Each row of the table is one of 14 point defects in crystals that contain zinc. The columns give the change in volume per atom and distance to the site's neighbours. These are results of PBE calculations in Quantum ESPRESSO 7.5.

| crystal | crystal structure | defect | change in volume (%) | mean distance to neighbours (Å) |
|---|---|---|---|---|
| Zn2CdTe3 | P3m1 | 16.7% As | -4.303 | 2.585 |
| ZnHg2Te3 | C2 | In-doped, cell of 24 atoms | -1.384 | 2.901 |
| Zn2Cd3Hg2Te7 | R3m | 14.3% Sb | -0.731 | 2.856 |
| ZnCdO2 | P3m1 | Al-doped, cell of 36 atoms | -0.518 | 1.837 |
| Zn5SeS4 | R3m | 5% Li | -0.436 | 2.422 |
| Mg3ZnO4 | P4/mmm | N-doped, +1.6% biaxial strain in the (001) plane, cell of 32 atoms | -0.325 | 2.123 |
| Zn5CdO6 | P3m1 | Cu-doped, cell of 36 atoms | -0.117 | 2.009 |
| MgZn5O6 | P-3m1 | 6.67% Al | 0.733 | 1.972 |
| ZnGeAsP | R3m | 25% Al | 1.175 | 2.445 |
| ZnNiSn2 | P-3m1 | 25% Ag, −2% biaxial strain in the (0001) plane | 2.025 | 2.814 |
| ZnBeO2 | P3m1 | 11.1% In | 2.155 | 2.094 |
| HgZnTe2 | P-4m2 | 25% In | 4.711 | 2.892 |
| ZnAlInO4 | R3m | Sn-doped, cell of 28 atoms | 4.819 | 2.077 |
| MgZnO2 | R-3m | P-doped, cell of 32 atoms | 5.782 | 2.348 |

For these crystals, knowing the change in volume per atom does not help to guess the distance to the site's neighbours. Averaged over the 4 crystals that contain cadmium, the change in volume per atom is -1.417 %. Averaged over the others, it is 1.925 %.